# Density and volume per atom for crystals that contain boron

Below are the density and volume per atom of 15 crystals that contain boron. These were computed, not measured. We used PET-OMAD-S as run in UPET 0.3.1. No calculation was needed for the mean atomic mass. The formula fixed it.

```json
[
  {"crystal": "GaIn2BSb4", "structure": "Pm", "mean atomic mass (u)": 99.65, "density (g/cm³)": 5.85, "volume per atom (Å³)": 28.303},
  {"crystal": "Ta3B2C", "structure": "Amm2", "mean atomic mass (u)": 96.08, "density (g/cm³)": 13.50, "volume per atom (Å³)": 11.817},
  {"crystal": "In4B2As5P", "structure": "P1", "mean atomic mass (u)": 73.87, "density (g/cm³)": 5.57, "volume per atom (Å³)": 22.030},
  {"crystal": "HfTiB2", "structure": "Pmn2_1", "mean atomic mass (u)": 61.99, "density (g/cm³)": 8.88, "volume per atom (Å³)": 11.590},
  {"crystal": "LaCo2B2", "structure": "I4/mmm", "mean atomic mass (u)": 55.68, "density (g/cm³)": 7.25, "volume per atom (Å³)": 12.756},
  {"crystal": "Ti2GaB", "structure": "P6_3/mmc", "mean atomic mass (u)": 44.07, "density (g/cm³)": 5.11, "volume per atom (Å³)": 14.318},
  {"crystal": "B2SbP", "structure": "R3m", "mean atomic mass (u)": 43.59, "density (g/cm³)": 4.97, "volume per atom (Å³)": 14.566},
  {"crystal": "ScBP2", "structure": "Amm2", "mean atomic mass (u)": 29.43, "density (g/cm³)": 3.15, "volume per atom (Å³)": 15.513},
  {"crystal": "GaB3P2N2", "structure": "Amm2", "mean atomic mass (u)": 24.01, "density (g/cm³)": 3.85, "volume per atom (Å³)": 10.364},
  {"crystal": "Sc2AlBN4", "structure": "Cm", "mean atomic mass (u)": 22.97, "density (g/cm³)": 3.47, "volume per atom (Å³)": 10.997},
  {"crystal": "B2PN", "structure": "Pmc2_1", "mean atomic mass (u)": 16.65, "density (g/cm³)": 3.22, "volume per atom (Å³)": 8.598},
  {"crystal": "AlB5P2N4", "structure": "Cm", "mean atomic mass (u)": 16.58, "density (g/cm³)": 2.48, "volume per atom (Å³)": 11.125},
  {"crystal": "Mg2AlB6", "structure": "P6/mmm", "mean atomic mass (u)": 15.61, "density (g/cm³)": 2.86, "volume per atom (Å³)": 9.072},
  {"crystal": "NaAgB2H8", "structure": "P3m1", "mean atomic mass (u)": 13.38, "density (g/cm³)": 1.98, "volume per atom (Å³)": 11.216},
  {"crystal": "BC2N", "structure": "Pmm2", "mean atomic mass (u)": 12.21, "density (g/cm³)": 3.47, "volume per atom (Å³)": 5.839}
]
```

Of all the crystals, GaIn2BSb4 reached the largest volume per atom: 28.303 Å³. BC2N had the smallest volume per atom: 5.839 Å³. Volume per atom and mean atomic mass tended to rise together. A larger volume per atom usually came with a higher mean atomic mass. The tendency failed for ScBP2 and Ta3B2C. ScBP2 had a larger volume per atom (15.513 Å³ against 11.817 Å³). But its mean atomic mass of 29.43 u was lower than the 96.08 u of Ta3B2C. The mean volume per atom was 9.385 Å³ for the 5 crystals that contain nitrogen. It was 15.118 Å³ for all other crystals.